Longitudinal speed of sound, Young's modulus and transverse speed of sound of crystals that contain scandium

Listed below are 8 crystals that contain scandium with their longitudinal speed of sound, Young's modulus and transverse speed of sound, each worked out in UPET with PET-OMat-S.

```
crystal    structure  longitudinal speed of sound (km/s)  Young's modulus (GPa)  transverse speed of sound (km/s)
Sc2GaN3       I4/mmm                                8.47                 316.93                               5.1
Y2ScIn5N8         Pm                                6.25                 225.55                               3.5
Sc5GaN6        P-62m                                8.08                 189.39                               4.3
Sc4Al3Ru       Im-3m                                6.48                 144.36                               3.8
ScMn2S3         Immm                                5.93                 112.98                               3.3
Sc2Al3Ni       P-3m1                                5.78                  81.71                               2.8
Sc2CuAg      Heusler                                4.51                  73.55                               2.2
ScHf2V          Pmm2                                3.41                  58.12                               1.5
```

Of all the crystals in the table, Sc2GaN3 has the highest Young's modulus at 316.93 GPa, while ScHf2V has the lowest Young's modulus at 58.12 GPa. If you sort the crystals by Young's modulus, the longitudinal speed of sound generally climbs along with it, if not at every single step. Y2ScIn5N8 goes against this: its Young's modulus is higher than that of Sc5GaN6 (225.55 GPa against 189.39 GPa), yet its longitudinal speed of sound is lower (6.25 km/s against 8.08 km/s). Taking the 3 crystals that contain nitrogen on their own, their Young's modulus averages 243.96 GPa. For the remaining crystals the mean is 94.14 GPa.